# Crystals of space group I4_1/amd: volume per atom and density

What follows are the calculated volume per atom and density of 15 crystals of space group I4_1/amd. The method was PBEsol, and the program was the unnamed code.

| crystal | volume per atom (Å³) | density (g/cm³) |
|---|---|---|
| K | 78.5 | 0.8 |
| Sn | 26.9 | 7.3 |
| Cd | 23.5 | 7.9 |
| As2Se | 21.0 | 6.0 |
| CaSi2 | 20.0 | 2.7 |
| As | 19.4 | 6.4 |
| Ga | 18.4 | 6.3 |
| S | 17.9 | 3.0 |
| Ti | 16.6 | 4.8 |
| Pt | 16.5 | 19.7 |
| ZrO2 | 14.2 | 4.8 |
| Cu | 12.4 | 8.5 |
| Co | 11.5 | 8.5 |
| HfSiO4 | 10.8 | 7.0 |
| Be | 9.3 | 1.6 |

- Pt has the highest density in the table. The lowest belongs to K.
- The volume per atom and the density do not follow each other in any obvious way.
- Density is mass per volume, counted atom by atom. The mean atomic mass in u, divided by the volume per atom in Å³, gives it. A factor of 1.6605 turns that into g/cm³.
- The volume per atom of Ti is 16.6 Å³, and that of Pt is 16.5 Å³. These are nearly the same. The density, 4.8 g/cm³ against 19.7 g/cm³, is clearly not.